Each row of the table belongs to one of 12 crystals of three elements and gives effective electron mass and minimum direct gap, calculated with r2SCAN+D3(BJ) in the unnamed code. All structures come from an earlier relaxation with PBE+D3(BJ), a different method.

| crystal | electron mass (mₑ) | minimum direct gap (eV) |
|---|---|---|
| In2TeSe (R3m) | 0.1 | 0.4 |
| BiSbS3 (C2/m) | 0.2 | 0.4 |
| GaIn3Se4 (P3m1) | 0.1 | 0.7 |
| Sb4Te3Se3 (Pm) | 0.3 | 0.8 |
| AuBiBr4 (Cmmm) | 0.3 | 0.8 |
| Ga3Te2Se (Cm) | 0.2 | 1.1 |
| Sn5Se3S7 (P3m1) | 0.4 | 1.2 |
| Hf5Se3S7 (P3m1) | 0.5 | 1.2 |
| AuBiCl4 (Cmmm) | 0.5 | 1.2 |
| Sc2H3Br3 (R32) | 0.9 | 2.5 |
| Sc2I3Br3 (R3) | 2.1 | 2.7 |
| Sc2Br3F3 (R3) | 3.0 | 3.6 |

In most cases, the minimum direct gap is larger where the effective electron mass is larger. Against the trend, the minimum direct gap of BiSbS3 (0.4 eV) is smaller than that of GaIn3Se4 (0.7 eV), even though the effective electron mass of BiSbS3 is larger, 0.2 mₑ against 0.1 mₑ. On average, the minimum direct gap is 2.9 eV for the 3 crystals that contain scandium and 0.9 eV for the others.